Calculated values of band gaps for crystals with the zinc-blende structure

The band gaps shown in the table for 14 crystals with the zinc-blende structure are not measured but computed, using LDA as implemented in Quantum ESPRESSO. Before these calculations, the crystal structures had been relaxed with a different method, namely PBEsol. Mean atomic mass is included for comparison, but it comes from the formula and not from the calculations.

| crystal | band gap (eV) | mean atomic mass (u) |
|---|---|---|
| BN | 4.4 | 12 |
| MgS | 3.2 | 28 |
| ZnS | 2.0 | 49 |
| GaP | 1.4 | 50 |
| AlAs | 1.3 | 51 |
| SiC | 1.3 | 20 |
| SnC | 0.8 | 65 |
| SiSn | 0.4 | 73 |
| CuBr | 0.4 | 72 |
| CdSe | 0.3 | 96 |
| InN | 0.0 | 64 |
| HgS | 0.0 | 116 |
| WN | 0.0 | 99 |
| InSb | 0.0 | 118 |

On the whole, the band gap and the mean atomic mass move in opposite directions: where the band gap is larger, the mean atomic mass is mostly lower, with some exceptions. Compare SiSn with InN: SiSn has the larger band gap, 0.4 eV against 0.0 eV, while its mean atomic mass of 73 u is higher than the 64 u of InN.